Here we have 10 crystals of space group P2_1/c, and the table gives their minimum direct gaps as we calculate them with HSE06 in VASP 6.6.1. The structures we start from come out of an earlier relaxation with r2SCAN, not with the method used here. The mean atomic mass in the table doesn't come from the calculations. We get it straight from the formula.

\begin{tabular}{lrr}
\hline
crystal & mean atomic mass (u) & minimum direct gap (eV) \\
\hline
ZrSnO4 & 45.66 & 4.40 \\
LaTaO4 & 63.98 & 4.25 \\
YTaO4 & 55.64 & 4.22 \\
ScTaO4 & 48.32 & 4.13 \\
ZrS2 & 51.78 & 1.80 \\
RuP4 & 44.99 & 1.67 \\
IrAs2 & 114.02 & 1.57 \\
AuP2 & 86.31 & 0.76 \\
TaSN & 75.67 & 0.64 \\
RhSb2 & 115.48 & 0.29 \\
\hline
\end{tabular}

Of all these crystals, RhSb2 shows the smallest minimum direct gap at 0.29 eV, while ZrSnO4 reaches 4.40 eV, the largest minimum direct gap here. The table shows a clear tendency. Crystals whose mean atomic mass is higher mostly have a minimum direct gap that is smaller. Compare LaTaO4 with RuP4. With 63.98 u against 44.99 u, LaTaO4 has the higher mean atomic mass, yet its minimum direct gap of 4.25 eV comes out larger than the 1.67 eV we find for RuP4. IrAs2 and TaSN break the pattern too: IrAs2 has the higher mean atomic mass (114.02 u against 75.67 u), yet its minimum direct gap is larger, 1.57 eV against 0.64 eV. Group the 4 crystals that contain oxygen together, and their mean minimum direct gap comes to 4.25 eV. The rest come to 1.12 eV.